The table lists the maximum gap near the Fermi level and distance to the site's neighbours of 6 point defects in crystals that contain tin, calculated with PBEsol in GPAW.

| crystal | crystal structure | defect | max. gap near the Fermi level (eV) | mean distance to neighbours (Å) |
|---|---|---|---|---|
| SnS2 | – | Se-doped, sheet, cell of 36 atoms | 1.5 | 2.683 |
| SnSe2 | – | Ga-doped, sheet, cell of 36 atoms | 0.6 | 2.620 |
| Si3Ge4Sn | Pmm2 | Al-doped, cell of 32 atoms | 0.2 | 2.457 |
| GeSnS4 | – | 25% Al, sheet | 1.0 | 2.447 |
| CdSnF6 | R-3 | Ga-doped, cell of 32 atoms | 3.3 | 1.970 |
| Si5SnC6 | P3m1 | 4.17% N | 0.7 | 1.947 |

The maximum gap near the Fermi level ranges from 0.2 eV for Al-doped Si3Ge4Sn to 3.3 eV for Ga-doped CdSnF6. The distance to the site's neighbours and the maximum gap near the Fermi level show no clear relation in this table. For Ga-doped CdSnF6 and Si5SnC6 with 4.17% N, the distance to the site's neighbours hardly differs (1.970 Å against 1.947 Å), whereas the maximum gap near the Fermi level differs markedly (3.3 eV against 0.7 eV).